For 13 crystals that contain selenium, the maximum zone-centre phonon frequency without LO shift and mean nearest-neighbour distance were computed at the PBE level with the unnamed code. The table gives the results.

| crystal | structure | max. phonon at Γ, no LO shift (cm⁻¹) | mean nearest-neighbour distance (Å) |
|---|---|---|---|
| TiSe2O6 | P2_1/c | 865.4 | 1.7458 |
| Zr2Ge2SeO | P4mm | 323.1 | 2.5752 |
| InCuSe2 | P6_3/mmc | 310.2 | 2.3958 |
| MgZn2Se3 | P3m1 | 297.3 | 2.4971 |
| Mg3Te2Se | P3m1 | 292.4 | 2.7032 |
| In4Se3S3 | R32 | 267.7 | 2.6644 |
| Cd6TeSe4S | P3m1 | 259.4 | 2.6700 |
| CdAu2GeSe4 | I-42m | 230.2 | 2.5301 |
| Zr2HfTiSe8 | P-4m2 | 229.9 | 2.6645 |
| Zn2Hg3Te3Se2 | R3m | 200.6 | 2.6721 |
| MnSe | NiAs type | 191.7 | 2.6750 |
| RbCd2AsSe | I-4m2 | 183.5 | 2.7880 |
| Cd2TeSe | R3m | 163.1 | 2.7295 |

As the mean nearest-neighbour distance grows, the maximum zone-centre phonon frequency without LO shift tends to fall, though not in every case. Mg3Te2Se and Zr2HfTiSe8 go against this tendency. Mg3Te2Se has the larger mean nearest-neighbour distance (2.7032 Å against 2.6645 Å), yet its maximum zone-centre phonon frequency without LO shift, 292.4 cm⁻¹, is higher than that of Zr2HfTiSe8, 229.9 cm⁻¹. No crystal in the table exceeds the mean nearest-neighbour distance of RbCd2AsSe, and none falls below that of TiSe2O6.